# Fermi velocity and shear modulus across crystals of space group P2/m

The table lists the Fermi velocity and shear modulus of 8 crystals of space group P2/m, calculated with r2SCAN in the unnamed code.

```
crystal	mean Fermi velocity (×10⁵ m/s)	shear modulus (GPa)
NbWMo2	7.71	114.40
WMo3	7.69	135.72
NbMo3	7.53	106.78
TaNbMo2	6.13	75.40
TiMo3	4.74	87.14
ZrVMo2	4.05	47.69
HfVMo2	4.04	56.94
TiNbMo2	4.03	58.15
```

In terms of shear modulus, WMo3 (135.72 GPa) and ZrVMo2 (47.69 GPa) mark the two ends of the range. As a rule, though not without exception, the crystals with a higher Fermi velocity also show a higher shear modulus. The tendency does not hold for ZrVMo2 and TiNbMo2. Although ZrVMo2 has a higher Fermi velocity (4.05 ×10⁵ m/s, against 4.03 ×10⁵ m/s for TiNbMo2), its shear modulus of 47.69 GPa is lower than the 58.15 GPa of TiNbMo2.